All values in the table were calculated with PET-OMat-S in UPET and give the formation energy, shear modulus and maximum zone-centre phonon frequency without LO shift of 17 crystals of space group Cm that contain phosphorus.

```
crystal        formation energy (eV/atom)  shear modulus (GPa)  max. phonon at Γ, no LO shift (cm⁻¹)
Al5In3Sb4P2N2                       −0.16                   22                                566.92
Al5As3P2                            −0.54                   42                                416.59
Ga5InAs2P4                          −0.34                   41                                353.85
Ga4SbAsP2                           −0.29                   39                                344.53
Al5GaSbP5                           −0.48                   41                                429.22
Al2In4As3P3                         −0.32                   32                                371.37
TaNb2P3                             −0.96                  110                                405.70
Al5GaSb3P3                          −0.28                   31                                406.46
Al8SbP7                             −0.54                   42                                446.66
Al5As2P3                            −0.57                   43                                423.73
TaNb5As3P3                          −0.81                   97                                384.09
Al4Ga4As3P5                         −0.47                   44                                414.92
Al3In3P2N4                          −0.40                   42                                706.15
Al2Ga2PN3                           −0.64                   76                                606.97
Ga8SbP7                             −0.35                   44                                362.36
TiAlIn4As5P                         −0.26                   22                                313.55
In4SbPN2                             0.19                   23                                472.30
```

Crystals with a higher formation energy tend to have a lower shear modulus. Compared with Al5As3P2, Ga8SbP7 has the higher formation energy (−0.35 eV/atom against −0.54 eV/atom), yet its shear modulus is higher, at 44 GPa against 42 GPa.

The same holds for Al4Ga4As3P5 and Al8SbP7: although the formation energy of Al4Ga4As3P5 (−0.47 eV/atom) is higher than that of Al8SbP7 (−0.54 eV/atom), the shear modulus of Al4Ga4As3P5 (44 GPa) is higher than that of Al8SbP7 (42 GPa). The mean shear modulus is 30 GPa for the 6 crystals that contain indium and 55 GPa for the others.